**Computed densities of states near the Fermi level for a set of crystals of space group P6/mmm**

What follows is a table of densities of states near the Fermi level for 6 crystals of space group P6/mmm, computed with FLEUR MaX-R8.1 at the LDA level. The calculations start from crystal structures that had previously been relaxed with PBEsol. The mean atomic mass in the table is not a result of the calculations but follows directly from the chemical formula.

```
crystal,DOS within 0.2 eV of the Fermi level (states/eV per atom),mean atomic mass (u)
YC2,0.399,37.64
CaPt5,0.574,169.25
InAu,0.349,155.89
YNi5,1.279,63.73
YCu5,0.520,67.77
LuNi5,1.281,78.07
```

The density of states near the Fermi level ranges from 0.349 states/eV per atom for InAu up to 1.281 states/eV per atom for LuNi5. The densities of states near the Fermi level do not follow the mean atomic masses in any clear way across this set.